The table below gathers 8 crystals of space group Cmmm that contain carbon and gives their lattice parameter c, lattice parameter b and formation energy, all calculated with r2SCAN in GPAW 26.7.0.

| crystal | c (Å) | b (Å) | formation energy (eV/atom) |
|---|---|---|---|
| Ti2CN | 4.28 | 12.859 | −1.52 |
| Zr3HfC2N2 | 3.28 | 9.247 | −1.57 |
| ZrTa3C4 | 3.19 | 9.039 | −0.84 |
| HfTaNb2C4 | 3.19 | 9.031 | −0.84 |
| TiTa3C4 | 3.14 | 8.874 | −0.85 |
| NbAl3C4 | 3.09 | 8.614 | 0.14 |
| Ti4CN3 | 3.01 | 8.527 | −1.73 |
| NbSi3C4 | 2.96 | 8.363 | 0.42 |

In most cases, the crystals with the larger lattice parameter b are also the ones with the larger lattice parameter c. NbSi3C4 has the smallest lattice parameter b in the table (8.363 Å), and Ti2CN the largest (12.859 Å). Taken as a group, the 3 crystals that contain nitrogen reach an average lattice parameter b of 10.211 Å, whereas the rest average 8.784 Å.